Calculated effective electron mass, Poisson's ratio, longitudinal speed of sound and density in crystals of space group Cm

Each row holds one of 12 crystals of space group Cm. The columns give effective electron mass, Poisson's ratio, longitudinal speed of sound and density. The values come from calculations with PBEsol in VASP 6.6.1.

| crystal | electron mass (mₑ) | Poisson's ratio | longitudinal speed of sound (km/s) | density (g/cm³) |
|---|---|---|---|---|
| Cd3HgS4 | 0.08 | 0.374 | 3.9 | 5.5 |
| Al3GaInAs5 | 0.07 | 0.270 | 5.1 | 4.5 |
| Mg2TeS | 0.22 | 0.360 | 4.3 | 3.2 |
| Be3CdTe4 | 0.43 | 0.276 | 4.1 | 5.4 |
| Al2GaIn3As3P3 | 0.07 | 0.279 | 5.1 | 4.5 |
| ScAl2GaN4 | 0.29 | 0.307 | 8.4 | 4.0 |
| Mg6BiAs3 | 0.06 | 0.320 | 4.2 | 4.2 |
| Cd4TeSe3 | 0.05 | 0.367 | 3.4 | 5.7 |
| ZnCd3Te2SeS | 0.06 | 0.350 | 3.6 | 5.6 |
| Al3GaSb3P | 0.09 | 0.269 | 4.9 | 4.3 |
| Al5Sb2As2P | 0.33 | 0.271 | 5.5 | 3.8 |
| Mg3Zn3Te2Se4 | 0.12 | 0.342 | 4.1 | 4.4 |

The Poisson's ratio ranges from 0.269 for Al3GaSb3P to 0.374 for Cd3HgS4. Where the longitudinal speed of sound is higher, the Poisson's ratio is usually lower. One exception is ScAl2GaN4. Its longitudinal speed of sound of 8.4 km/s exceeds the 4.9 km/s of Al3GaSb3P. Its Poisson's ratio, 0.307, is nevertheless higher than the 0.269 of Al3GaSb3P. The comparison of Mg2TeS with Be3CdTe4 gives one more exception. The longitudinal speed of sound is 4.3 km/s for Mg2TeS and 4.1 km/s for Be3CdTe4, so Mg2TeS has the higher value. The Poisson's ratio is 0.360 for Mg2TeS and 0.276 for Be3CdTe4, which makes it higher for Mg2TeS. The mean Poisson's ratio is 0.279 for crystals that contain aluminium. There are 5 of them. The remaining crystals average 0.341.